The maximum zone-centre phonon frequency without LO shift and mean nearest-neighbour distance shown below were computed for 10 crystals that contain palladium using AM05 in VASP. Unlike the other columns, the mean atomic mass is fixed by the formula and needs no calculation.

| crystal | structure | max. phonon at Γ, no LO shift (cm⁻¹) | mean nearest-neighbour distance (Å) | mean atomic mass (u) |
|---|---|---|---|---|
| Al3Pd2 | P-3m1 | 341.7 | 2.533 | 58.8 |
| Rb2PdC2 | P-3m1 | 1817.3 | 2.172 | 60.3 |
| TiPdGe | half-Heusler | 249.3 | 2.546 | 75.6 |
| ZrPdGe | half-Heusler | 219.3 | 2.635 | 90.1 |
| CuPd3 | Pmmm | 231.0 | 2.649 | 95.7 |
| Ga2PdPt | P4/mmm | 201.2 | 2.659 | 110.2 |
| In2Pd | P4/mmm | 174.9 | 2.805 | 112.0 |
| LaPd3 | Cu3Au type | 159.7 | 2.933 | 114.5 |
| HfPdGe | half-Heusler | 207.3 | 2.620 | 119.2 |
| AuPd | P4/mmm | 195.9 | 2.804 | 151.7 |

On the whole, the maximum zone-centre phonon frequency without LO shift is lower where the mean nearest-neighbour distance is larger, although the trend is not strict. An example of an exception is provided by CuPd3 and HfPdGe. The mean nearest-neighbour distance is larger for CuPd3 (2.649 Å) than for HfPdGe (2.620 Å), but the maximum zone-centre phonon frequency without LO shift is higher for CuPd3, at 231.0 cm⁻¹ against 207.3 cm⁻¹. The maximum zone-centre phonon frequency without LO shift ranges from 159.7 cm⁻¹ for LaPd3 to 1817.3 cm⁻¹ for Rb2PdC2. When one element is replaced by the next down its group of the periodic table, the maximum zone-centre phonon frequency without LO shift falls at each step: TiPdGe 249.3 cm⁻¹, ZrPdGe 219.3 cm⁻¹, HfPdGe 207.3 cm⁻¹.